# Films with (001) faces: density of states near the Fermi level and work function

The following table contains calculated values: the density of states near the Fermi level and work function of 6 films with (001) faces, obtained with BLYP in VASP. The crystal structures had been relaxed with PBE before these calculations.

```json
[
  {"crystal": "ScP(001)", "crystal structure": "rock salt", "film": "13.3 Å", "DOS within 0.2 eV of the Fermi level (states/eV per atom)": 0.1, "work function (eV)": 4.13},
  {"crystal": "ScBN2(001)", "crystal structure": "C2/m", "film": "9.9 Å", "DOS within 0.2 eV of the Fermi level (states/eV per atom)": 0.1, "work function (eV)": 4.11},
  {"crystal": "CrTe(001)", "crystal structure": "rock salt", "film": "11.4 Å", "DOS within 0.2 eV of the Fermi level (states/eV per atom)": 0.5, "work function (eV)": 3.94},
  {"crystal": "Ti2N(001)", "crystal structure": "I4_1/amd", "film": "8.9 Å", "DOS within 0.2 eV of the Fermi level (states/eV per atom)": 0.6, "work function (eV)": 3.24},
  {"crystal": "TiSi2(001)", "crystal structure": "Fddd", "film": "10.7 Å", "DOS within 0.2 eV of the Fermi level (states/eV per atom)": 0.6, "work function (eV)": 3.36},
  {"crystal": "TiCu(001)", "crystal structure": "P4/nmm", "film": "11.8 Å", "DOS within 0.2 eV of the Fermi level (states/eV per atom)": 1.2, "work function (eV)": 3.81}
]
```

As the work function increases, the density of states near the Fermi level mostly decreases. TiCu(001) and Ti2N(001) form an exception: with work function values of 3.81 eV and 3.24 eV, the density of states near the Fermi level of TiCu(001) (1.2 states/eV per atom) is higher than that of Ti2N(001) (0.6 states/eV per atom). A mean density of states near the Fermi level of 0.8 states/eV per atom is found for the 3 crystals that contain titanium, compared with 0.2 states/eV per atom for the rest.